**Computed band gap, effective electron mass and mean nearest-neighbour distance across crystals of two elements**

Below are the calculated band gap, effective electron mass and mean nearest-neighbour distance of 7 crystals of two elements. All values were obtained with r2SCAN+rVV10 in VASP.

```
crystal  structure  band gap (eV)  electron mass (mₑ)  mean nearest-neighbour distance (Å)
OsO4          C2/c            3.4                2.20                                 1.71
Ge3N4        I-43d            2.3                0.21                                 1.86
GeO           Cmce            2.1                0.39                                 1.93
KF       rock salt            6.9                0.54                                 2.64
KH       rock salt            3.8                0.52                                 2.81
SnBr2         Pnma            2.9                0.74                                 2.81
PbTe          Cmcm            0.9                0.20                                 3.01
```

In most cases, a larger band gap goes with a larger effective electron mass. The tendency does not hold for KF and OsO4. Although KF has the larger band gap, 6.9 eV compared with 3.4 eV, its effective electron mass of 0.54 mₑ is smaller than the 2.20 mₑ of OsO4. Likewise, KH has a larger band gap than SnBr2 (3.8 eV and 2.9 eV, respectively), while the effective electron mass of KH (0.52 mₑ) is smaller than that of SnBr2 (0.74 mₑ).